For 7 crystals that contain gallium, the table reports the elastic constant C12, Poisson's ratio and density, computed at the SevenNet-l3i5 level in SevenNet.

| crystal | structure | C12 (GPa) | Poisson's ratio | density (g/cm³) |
|---|---|---|---|---|
| Ga2Au | antifluorite | 65.7 | 0.471 | 9.3 |
| GaWN2 | P6_3/mmc | 378.3 | 0.437 | 11.0 |
| Sc2GaInS6 | R3 | 61.2 | 0.354 | 3.7 |
| ScGaIn2O6 | P-6m2 | 132.4 | 0.322 | 5.8 |
| Al2Ga5BiO12 | R3 | 149.7 | 0.315 | 6.4 |
| GaAlN2 | P4/mmm | 59.0 | 0.288 | 5.7 |
| Na3Sc3Ga2N6 | P-6 | 40.2 | 0.271 | 3.7 |

As a tendency, the density is higher for crystals whose elastic constant C12 is higher. One case that departs from this is Sc2GaInS6, whose elastic constant C12 of 61.2 GPa exceeds the 59.0 GPa of GaAlN2, while its density of 3.7 g/cm³ is lower than the 5.7 g/cm³ of GaAlN2. Within the table, the elastic constant C12 is highest for GaWN2, at 378.3 GPa, and lowest for Na3Sc3Ga2N6, at 40.2 GPa.